**Computed Debye temperature and formation energy of crystals of three elements**

The following table covers 9 crystals of three elements and gives their Debye temperature and formation energy as calculated with vdW-DF-C09 in SIESTA.

```json
[
  {"crystal": "AlGaSe5", "structure": "I-4", "elastic Debye temperature (K)": 255.4, "formation energy (eV/atom)": -0.498},
  {"crystal": "PbTiO3", "structure": "cubic perovskite", "elastic Debye temperature (K)": 512.6, "formation energy (eV/atom)": -2.603},
  {"crystal": "Ge3Te2Se", "structure": "P3m1", "elastic Debye temperature (K)": 271.9, "formation energy (eV/atom)": -0.185},
  {"crystal": "Ti3NbN4", "structure": "Pm-3m", "elastic Debye temperature (K)": 876.3, "formation energy (eV/atom)": -2.098},
  {"crystal": "FeNiPd2", "structure": "P2/m", "elastic Debye temperature (K)": 397.8, "formation energy (eV/atom)": 0.030},
  {"crystal": "RbTlH2", "structure": "P4/mmm", "elastic Debye temperature (K)": 172.6, "formation energy (eV/atom)": 0.047},
  {"crystal": "Ca2SO", "structure": "P4/mmm", "elastic Debye temperature (K)": 542.1, "formation energy (eV/atom)": -2.636},
  {"crystal": "YGaO3", "structure": "cubic perovskite", "elastic Debye temperature (K)": 625.0, "formation energy (eV/atom)": -2.823},
  {"crystal": "YHfNi4", "structure": "F-43m", "elastic Debye temperature (K)": 380.6, "formation energy (eV/atom)": -0.431}
]
```

At 876.3 K, the Debye temperature of Ti3NbN4 is the highest in the set. RbTlH2 has the lowest, 172.6 K. In general, where the formation energy is higher, the Debye temperature is lower. One exception is FeNiPd2 compared with AlGaSe5. Its formation energy is higher (0.030 eV/atom against -0.498 eV/atom), while its Debye temperature is higher (397.8 K against 255.4 K).